Listed below are 9 crystals of space group Ccce with their lattice parameter b, volume per atom, density and lattice parameter c, all calculated with PBE using the unnamed plane-wave code. Measured volumes are usually slightly smaller than those from PBE. The densities calculated here are thus slightly too low.

```
crystal	b (Å)	volume per atom (Å³)	density (g/cm³)	c (Å)
Ga4Au	11.898	19.3	8.18	5.780
NiSn4	11.616	23.5	7.55	6.351
ZnGa4	11.780	18.9	6.04	5.625
CuSn4	12.051	24.7	7.24	6.396
PdSn4	11.664	24.9	7.75	6.530
AuSn4	11.972	26.4	8.46	6.661
Ga4Ag	12.334	19.5	6.60	5.721
AuSb4	12.941	27.6	8.24	6.624
IrSn4	11.700	23.9	9.27	6.348
```

In general, the lattice parameter c is larger where the volume per atom is larger. An exception appears when Ga4Ag is compared with Ga4Au. With a volume per atom of 19.5 Å³ against 19.3 Å³, Ga4Ag has the larger volume per atom, while its lattice parameter c (5.721 Å) is smaller than that of Ga4Au (5.780 Å). AuSb4 has the largest volume per atom in the set, 27.6 Å³, while ZnGa4 has the smallest volume per atom, 18.9 Å³.